**Computed minimum direct gap, ionisation energy and electron affinity across films that contain antimony**

For 9 films that contain antimony, minimum direct gap, ionisation energy and electron affinity were computed with VASP 6.6.1 at the LAK level and are collected below. The structures used here come from relaxations with PBE.

```
crystal              crystal structure                     film  minimum direct gap (eV)  ionisation energy (eV)  electron affinity (eV)
In5Sb3As2(100)                   I-4m2                    9.2 Å                    0.906                   4.830                    3.92
Al2GaSb2As(11-20)                 P3m1                    4.3 Å                    1.920                   5.349                    3.53
InSb(10-10)                   wurtzite                   12.1 Å                    0.818                   4.701                    3.88
In2BiSb(11-20)                     R3m                    9.5 Å                    0.605                   4.468                    3.86
Al2GaSb3(11-20)                   P3m1                    8.8 Å                    1.481                   4.933                    3.85
Al2SbP(11-20)                      R3m                   16.6 Å                    1.431                   4.914                    4.00
BiSb(11-20)                        R3m                   11.2 Å                    0.352                   4.439                    4.15
Al2InSbP2(010)                       –  12 Å, Sb at the surface                    1.330                   4.619                    3.90
Al3Ga3Bi2SbAs3(010)                 Cm                   19.2 Å                    0.746                   4.344                    3.74
```

The data show a tendency for ionisation energy to be higher where minimum direct gap is larger. Compared with In5Sb3As2(100), Al2InSbP2(010) has a larger minimum direct gap (1.330 eV versus 0.906 eV) and yet a lower ionisation energy (4.619 eV versus 4.830 eV). A mean ionisation energy of 4.417 eV is found for the 3 crystals that contain bismuth. The remaining crystals average 4.891 eV.